This table gives the density of states near the Fermi level and formation energy of 9 crystals of space group I-4m2. The figures were calculated, using HSE06 within the unnamed code.

| crystal | DOS within 0.2 eV of the Fermi level (states/eV per atom) | formation energy (eV/atom) |
|---|---|---|
| Ti4CN2 | 0.512 | −1.41 |
| Zr4CN2 | 0.499 | −1.37 |
| Nb4CN2 | 0.361 | −0.95 |
| BaMgGa3 | 0.289 | −0.43 |
| BaMgAl3 | 0.285 | −0.24 |
| SrCuAuGe2 | 0.274 | −0.43 |
| BaMgIn3 | 0.269 | −0.44 |
| SrZnCuGe2 | 0.179 | −0.41 |
| In2AuBiSe2 | 0.045 | −0.23 |

The highest density of states near the Fermi level in the table belongs to Ti4CN2, at 0.512 states/eV per atom, and the lowest to In2AuBiSe2, at 0.045 states/eV per atom. The density of states near the Fermi level and the formation energy tend to move in opposite directions: a higher density of states near the Fermi level mostly goes with a lower formation energy. Compare BaMgAl3 with BaMgIn3. The density of states near the Fermi level is 0.285 states/eV per atom for BaMgAl3 and 0.269 states/eV per atom for BaMgIn3, so BaMgAl3 has the higher density of states near the Fermi level, but its formation energy is higher: −0.24 eV/atom against −0.44 eV/atom. Substituting one element by its heavier neighbour in the same group does not shift the density of states near the Fermi level consistently one way, as the series BaMgAl3 0.285 states/eV per atom, BaMgGa3 0.289 states/eV per atom, BaMgIn3 0.269 states/eV per atom shows.